Computed elastic constant C11 and Young's modulus for crystals of three elements

The table below lists the elastic constant C11 and Young's modulus of 12 crystals of three elements, all calculated with PBE+U in VASP.

```
crystal	C11 (GPa)	Young's modulus (GPa)
TaFeSb (half-Heusler)	334.9	227
HfSnO3 (cubic perovskite)	324.9	213
NbFeSb (half-Heusler)	316.8	204
ZrSnO3 (cubic perovskite)	297.2	191
Ce3ZrO8 (P4/mmm)	295.0	196
TiSnO3 (cubic perovskite)	287.6	223
VFeSb (half-Heusler)	285.3	163
LuNiP (half-Heusler)	199.9	123
GeCO4 (F-43m)	168.6	46
CsMnF3 (cubic perovskite)	94.3	76
CsMgF3 (cubic perovskite)	94.0	91
CsCaF3 (cubic perovskite)	92.9	68
```

In general, a higher Young's modulus goes along with a higher elastic constant C11 in this set. TiSnO3 and NbFeSb go against this: TiSnO3 has the higher Young's modulus of the two (223 GPa against 204 GPa), yet its elastic constant C11 is lower (287.6 GPa against 316.8 GPa).

CsMgF3 and GeCO4 likewise depart from the tendency, since CsMgF3 has the higher Young's modulus (91 GPa versus 46 GPa) while its elastic constant C11 of 94.0 GPa is lower than the 168.6 GPa found for GeCO4. The series TiSnO3 223 GPa, ZrSnO3 191 GPa, HfSnO3 213 GPa shows no steady trend in the Young's modulus down the group. A mean Young's modulus of 78 GPa is found for the 3 crystals that contain fluorine, against 176 GPa for all other entries. At one end of the range stands TaFeSb, whose Young's modulus of 227 GPa is the highest in the table, and at the other end GeCO4, with 46 GPa.